Poisson's ratio, bulk modulus, Young's modulus and volume per atom of crystals that contain cobalt

For 13 crystals that contain cobalt, Poisson's ratio, bulk modulus, Young's modulus and volume per atom were computed at the PET-OMat-S level with UPET 0.3.1, as listed below.

```
crystal        structure  Poisson's ratio  bulk modulus (GPa)  Young's modulus (GPa)  volume per atom (Å³)
HfCoBi      half-Heusler            0.258              119.07                    173                  19.8
Co2CuAuSn2         P-3m1            0.411              131.38                     70                  15.4
InCo           CsCl type            0.334              121.24                    121                  15.3
CoNiPt2               Cm            0.310              185.96                    211                  13.4
Co2RhRu2             R3m            0.234              209.12                    333                  12.8
Fe2CoPt             Immm            0.356              177.02                    153                  12.8
CoRh                P3m1            0.272              205.47                    281                  12.7
NbCo2        cubic Laves            0.267              202.25                    282                  12.6
CoNiCuPt            P4mm            0.302              185.81                    221                  12.4
CoNiCuMo           I-4m2            0.348              213.22                    194                  12.0
CoNi2Cu4Ir            Pm            0.320              169.98                    184                  11.9
Co4Ir               C2/m            0.255              169.87                    250                  11.7
Fe2CoGe            F-43m            0.315              199.43                    222                  11.7
```

The Poisson's ratio and the Young's modulus tend to move in opposite directions across the table. Compare Fe2CoGe with HfCoBi: Poisson's ratio 0.315 and 0.258, Young's modulus 222 GPa and 173 GPa. Here the higher Poisson's ratio comes with the higher Young's modulus. Co2CuAuSn2 has the highest Poisson's ratio in the table, 0.411, and Co2RhRu2 the lowest, 0.234.